**Results for crystals of space group Pnma: band gaps**

The following table contains calculated values of the band gaps for 6 crystals of space group Pnma. The calculations were performed in VASP 6.6.1 with rSCAN. The crystal structures used here had previously been relaxed with r2SCAN. The values of mean atomic mass were taken from the formulas and are not outputs of the calculations.

| crystal | mean atomic mass (u) | band gap (eV) |
|---|---|---|
| CuPSe | 57.8 | 0.000 |
| Co3C | 47.2 | 0.000 |
| Mn3C | 44.2 | 0.000 |
| InPO4 | 35.0 | 3.703 |
| GaPO4 | 27.4 | 4.579 |
| AlPO4 | 20.3 | 6.512 |

A monotonic decrease in band gap is seen down the group in the series AlPO4 6.512 eV, GaPO4 4.579 eV, InPO4 3.703 eV. A tendency is apparent: where the band gap is larger, the mean atomic mass is usually lower. Separating the 3 crystals that contain oxygen from the rest gives mean band gaps of 4.931 eV and 0.000 eV, respectively.